## Distance to the site's neighbours, change in volume per atom and maximum atomic spin moment of point defects in crystals that contain cobalt

The distance to the site's neighbours, change in volume per atom and maximum atomic spin moment of 7 point defects in crystals that contain cobalt follow. They were calculated with VASP, using PBEsol.

| crystal | crystal structure | defect | mean distance to neighbours (Å) | change in volume (%) | max. spin moment of an atom (μB) |
|---|---|---|---|---|---|
| Al3CoNi2 | P-3m1 | Ga-doped, cell of 36 atoms | 2.598 | 1.813 | 0.0 |
| CoNiPt | P3m1 | 25% Pd | 2.630 | 2.590 | 1.9 |
| FeCo2B | Pnma | 25% Mn | 2.120 | 0.572 | 2.6 |
| Fe2CoGe | F-43m | Si-doped, cell of 32 atoms | 2.402 | -0.658 | 2.7 |
| Fe3Co2Ni7 | Pmmm | 14.3% Au | 2.565 | 5.776 | 2.8 |
| MnCo | CsCl type | Pt-doped, cell of 32 atoms | 2.521 | 2.101 | 2.8 |
| Al2CoCu | P4/mmm | 25% Mn | 2.660 | -0.454 | 3.1 |

The maximum atomic spin moment is largest for Al2CoCu with 25% Mn, 3.1 μB, and smallest for Ga-doped Al3CoNi2, 0.0 μB. In this table the distance to the site's neighbours and the maximum atomic spin moment show no clear relation. Crystals that contain nickel: 3 entries, mean maximum atomic spin moment 1.6 μB. All others: mean maximum atomic spin moment 2.8 μB.